PBEsol calculations with Quantum ESPRESSO were performed for 14 crystals that contain sulfur, and the resulting band gaps are given in the table. Prior to these calculations, all structures were relaxed with r2SCAN. Unlike the other quantities, the mean atomic mass is fixed by the chemical formula and requires no calculation.

```
crystal      structure  mean atomic mass (u)  band gap (eV)
TaNbS5              Pm                 62.02           0.00
Ga2TeS            R-3m                 74.78           0.00
ZnHgTeS           P3m1                106.41           0.00
In2TeS            Ima2                 97.32           0.00
Cu2SnS3             Cm                 57.00           0.00
Ti2CuS4         spinel                 41.07           0.00
Zn8TeSe3S4        P3m1                 63.49           0.17
Zr3HfS8           C222                 59.05           0.33
Zn2CdHgS4         P3m1                 71.50           0.56
Zn3HgSe2S2          Cm                 77.35           0.57
Sc2Ge2Te3S2         Cm                 75.79           0.63
Sr4Se3S          Pm-3m                 77.43           2.18
RbYS2             R-3m                 59.62           2.22
SrS          rock salt                 59.84           2.38
```

The band gap and the mean atomic mass of the listed crystals do not appear to be correlated in any clear way.